Calculated values of surface energy, ionisation energy and mean nearest-neighbour distance for films with (001) faces

The table lists the surface energy, ionisation energy and mean nearest-neighbour distance of 15 films with (001) faces, calculated with PBEsol in GPAW.

```
crystal,crystal structure,film,surface energy (J/m²),ionisation energy (eV),mean nearest-neighbour distance (Å)
SiO2(001),P4_12_12,7.0 Å,2.03,8.090,1.5941
MgZn2O3(001),Immm,9.0 Å,1.75,5.816,2.0496
HfO2(001),P2_1/c,10.3 Å,1.73,7.110,2.0188
Ta2ZnO6(001),C2,17.5 Å,1.35,6.061,1.8723
CuP2(001),P2_1/c,13.7 Å,1.34,5.296,2.2134
GeSnO4(001),P-42_1m,6.1 Å,1.28,7.884,1.8279
Ca3AsN(001),Pnma,10.0 Å,0.86,2.061,2.4518
Ca3In2As4(001),Pnnm,8.7 Å,0.84,4.083,2.7268
ZnO(001),rock salt,4.3 Å,0.77,5.269,2.1069
PbS(001),rock salt,8.8 Å,0.31,4.413,2.8505
BaI2(001),Pnma,21.1 Å,0.18,5.572,3.4479
Rb2CuBr2Cl2(001),Cmce,10.7 Å,0.13,5.839,2.6028
KBrO4(001),I4_1/a,9.8 Å,0.11,7.605,1.8462
CsCl(001),rock salt,13.8 Å,0.10,5.817,3.4106
CsBr(001),rock salt,7.2 Å,0.09,5.664,3.5245
```

The largest mean nearest-neighbour distance in the table belonged to CsBr(001) (3.5245 Å), the smallest to SiO2(001) (1.5941 Å). Where the mean nearest-neighbour distance was larger, the surface energy was usually lower. Ca3AsN(001) and KBrO4(001) went against this tendency. Ca3AsN(001) had the larger mean nearest-neighbour distance (2.4518 Å against 1.8462 Å), yet its surface energy (0.86 J/m²) was higher than that of KBrO4(001) (0.11 J/m²).